### Crystals of space group I222 compared by lattice parameter a and band gap

Below are lattice parameter a and band gap of 13 crystals of space group I222. None of the values is measured. They were computed in VASP 6.6.1 with r2SCAN. The results do not establish that every crystal can be made. Some exist only on paper.

```
crystal      a (Å)  band gap (eV)
Na4ZnCdS4     6.22          2.645
ZrHf4GeO12    6.01          5.000
GaInSe2       6.56          0.225
KNaAlGaTe4    6.93          1.272
SrAu2SiS4     6.25          1.350
Al2GaInSe4    6.17          0.000
AlGaIn2Se4    6.50          0.000
BaAg2SnS4     6.85          0.829
GaInS2        6.32          0.350
Au2SiPbS4     6.21          1.580
HfTa4NbSi12   4.81          0.000
GaTlS2        6.52          0.965
CaAu2SiS4     6.20          1.530
```

There is no clear pattern between the lattice parameter a and the band gap in this data.